### Computed maximum gap near the Fermi level and defect formation energy, oxygen vacancies in crystals that contain oxygen

Entries: 9 oxygen vacancies in crystals that contain oxygen. Columns: maximum gap near the Fermi level and defect formation energy, as calculated with PBEsol in SIESTA 5.4.2.

| crystal | crystal structure | defect | max. gap near the Fermi level (eV) | defect formation energy (eV) |
|---|---|---|---|---|
| Zr2HfSiO8 | I-4 | O vacancy (4-fold site), cell of 23 atoms | 2.09 | 5.831 |
| NaLiNb2O6 | R3 | O vacancy (4-fold site), cell of 39 atoms | 2.69 | 6.087 |
| AlGaIn2O6 | Cm | O vacancy (site 3 of 6), cell of 29 atoms | 1.54 | 5.247 |
| WO3 | P2_1/c | O vacancy (site 3 of 6), cell of 31 atoms | 0.54 | 4.322 |
| Mg2Al3GaO8 | Cm | O vacancy (site 8 of 8), cell of 27 atoms | 2.89 | 5.871 |
| Al3GaO6 | Cm | O vacancy (site 6 of 6), cell of 29 atoms | 2.55 | 6.653 |
| Ba3ZrSnO7 | I4mm | O vacancy (next to 1 Sn and 1 Zr), cell of 23 atoms | 0.69 | 4.684 |
| MgZnO2 | Cm | O vacancy (site 2 of 6), cell of 35 atoms | 1.70 | 5.527 |
| MgTa2O6 | P4_2/mnm | O vacancy (site 1 of 2), cell of 35 atoms | 1.96 | 6.761 |

The maximum gap near the Fermi level is largest for the O vacancy in Mg2Al3GaO8 and smallest for the O vacancy in WO3, at 2.89 eV and 0.54 eV. As a rule, though not without exceptions, a crystal with a larger maximum gap near the Fermi level also has a higher defect formation energy. The O vacancy in Mg2Al3GaO8 and the O vacancy in MgTa2O6 run against this: the O vacancy in Mg2Al3GaO8 has the larger maximum gap near the Fermi level (2.89 eV against 1.96 eV), yet its defect formation energy is lower, 5.871 eV against 6.761 eV. The mean maximum gap near the Fermi level is 2.33 eV among the 3 crystals that contain gallium and 1.61 eV among the rest.